The table below lists the mean nearest-neighbour distance, work function and surface energy of 8 films with (100) faces, all calculated with r2SCAN in VASP.

```
crystal	crystal structure	film	mean nearest-neighbour distance (Å)	work function (eV)	surface energy (J/m²)
OsSb2(100)	Pnnm	14.9 Å	2.6061	4.643	2.0
Cu2Pt(100)	I4/mmm	5.5 Å	2.5079	5.215	1.8
WMoN(100)	I-4m2	8.5 Å	2.0895	3.946	2.0
CeCu2Si2(100)	I4/mmm	6.0 Å	2.4880	4.002	1.7
NiRuSi2(100)	P2_1	9.2 Å	2.3527	4.374	2.0
CuAg2Sn(100)	Pmmn	6.9 Å	2.8269	4.535	0.8
GaSb(100)	I-4m2	16.3 Å	2.8043	4.336	0.4
NiCu6(100)	C2/m	8.3 Å	2.4565	4.584	1.8
```

The largest mean nearest-neighbour distance in the table belongs to CuAg2Sn(100) (2.8269 Å), and the smallest to WMoN(100) (2.0895 Å). A larger mean nearest-neighbour distance usually goes with a lower surface energy in this table. One departure concerns OsSb2(100) and NiCu6(100). The mean nearest-neighbour distance is 2.6061 Å for OsSb2(100) and 2.4565 Å for NiCu6(100), while the surface energy is 2.0 J/m² and 1.8 J/m² respectively, so the surface energy of OsSb2(100) is higher despite the larger mean nearest-neighbour distance.